### Ionisation energy and band gap for a set of sheets that contain iodine

All ionisation energy and band gap values in the following table come from LDA calculations in GPAW. The table covers 10 sheets that contain iodine. I took crystal structures that had already been relaxed with rev-vdW-DF2.

| crystal | form | ionisation energy (eV) | band gap (eV) |
|---|---|---|---|
| PbI2 | single layer | 6.299 | 2.5 |
| TlI | 3 layers | 5.254 | 2.1 |
| BiIO | single layer | 6.498 | 1.4 |
| Sn2SbS2I3 | single layer | 5.452 | 1.1 |
| Ge2IN | single layer | 5.363 | 0.8 |
| MnI2 | 3 layers | 5.466 | 0.7 |
| Na2ReI6 | 2 layers | 5.972 | 0.5 |
| TiMnI6 | 2 layers | 5.665 | 0.3 |
| LiAgReI6 | single layer | 5.798 | 0.2 |
| TlAuI4 | 2 layers | 5.783 | 0.2 |

The ionisation energy ranges from 5.254 eV for TlI up to 6.498 eV for BiIO. Among these crystals, knowing the ionisation energy tells me little about the band gap.